### Table of density of states near the Fermi level, work function and surface energy for films with (010) faces

The following density of states near the Fermi level, work function and surface energy of 11 films with (010) faces were calculated with GPAW 26.7.0 at the PBE level.

| crystal | crystal structure | film | DOS within 0.2 eV of the Fermi level (states/eV per atom) | work function (eV) | surface energy (J/m²) |
|---|---|---|---|---|---|
| VCoSi(010) | Pnma | 7.1 Å | 1.327 | 4.699 | 3.0 |
| NbMoAs2(010) | P2_1/m | 3.5 Å | 1.289 | 4.716 | 1.2 |
| Fe3CoNi2(010) | C2/m | 7.2 Å | 1.086 | 4.634 | 2.4 |
| TaNbSi2(010) | Amm2 | 4.9 Å | 0.735 | 4.037 | 2.1 |
| ZrNiSi2(010) | Pmn2_1 | 5.7 Å | 0.588 | 3.434 | 2.0 |
| AlNiCu(010) | Imm2 | 6.6 Å | 0.543 | 4.362 | 1.8 |
| ZrTiSi2(010) | P2_1/m | 5.6 Å | 0.530 | 3.895 | 1.8 |
| HfNbAl6(010) | C2/m | 9.7 Å | 0.520 | 4.262 | 1.9 |
| In8CuAu(010) | C222 | 6.0 Å | 0.511 | 4.059 | 0.4 |
| CaLaCu4Ge4(010) | C2/m | 6.3 Å | 0.474 | 3.970 | 1.1 |
| WP2(010) | Cmc2_1 | 16.8 Å | 0.324 | 4.917 | 1.4 |

The densities of states near the Fermi level span 0.324 states/eV per atom (WP2(010)) to 1.327 states/eV per atom (VCoSi(010)). Crystals with a higher surface energy mostly have a higher density of states near the Fermi level as well, though not without exception. Compare HfNbAl6(010) with NbMoAs2(010): the surface energy is 1.9 J/m² against 1.2 J/m², while the density of states near the Fermi level is 0.520 states/eV per atom against 1.289 states/eV per atom, so the density of states near the Fermi level of HfNbAl6(010) is lower despite its higher surface energy.